Below are 12 crystals that contain hafnium. For each one the bulk modulus, volume per atom, longitudinal speed of sound and shear modulus were calculated with PET-OMat-S, using UPET.

| crystal | bulk modulus (GPa) | volume per atom (Å³) | longitudinal speed of sound (km/s) | shear modulus (GPa) |
|---|---|---|---|---|
| HfRh3 (Cu3Au type) | 218 | 15.27 | 5.220 | 107 |
| ZrHfAl2Ni2 (P-62m) | 133 | 15.82 | 5.247 | 59 |
| Hf3GeO8 (C2) | 82 | 27.89 | 5.310 | 16 |
| HfNbN (P4/nmm) | 210 | 14.24 | 5.558 | 100 |
| HfAl3 (I4/mmm) | 104 | 17.15 | 5.597 | 70 |
| CeHfN2 (P4/mmm) | 196 | 13.79 | 5.637 | 102 |
| Hf3TaSi8 (C222) | 146 | 15.81 | 5.820 | 100 |
| HfTa2C3 (I4/mmm) | 283 | 11.61 | 6.235 | 189 |
| HfCrN2 (Pmm2) | 230 | 9.99 | 6.397 | 157 |
| Hf3Ti3Cr2N8 (Immm) | 247 | 10.35 | 6.815 | 127 |
| Hf2TiMoC4 (C2/m) | 261 | 11.31 | 7.056 | 180 |
| HfV4N5 (I4/m) | 253 | 9.56 | 7.541 | 145 |

- Of all the crystals, Hf3GeO8 has the largest volume per atom. It is 27.89 Å³. At the other end stands HfV4N5, with 9.56 Å³.
- There is a trend. A larger volume per atom tends to go with a lower bulk modulus.
- The trend fails for HfTa2C3 and HfCrN2. Their volume per atom values are 11.61 Å³ and 9.99 Å³. Their bulk modulus values are 283 GPa and 230 GPa. The bulk modulus of HfTa2C3 is higher, although its volume per atom is larger.
- Another exception is HfRh3 compared with CeHfN2. Its volume per atom is larger: 15.27 Å³, while CeHfN2 has 13.79 Å³. Still, its bulk modulus of 218 GPa is higher than the 196 GPa of CeHfN2.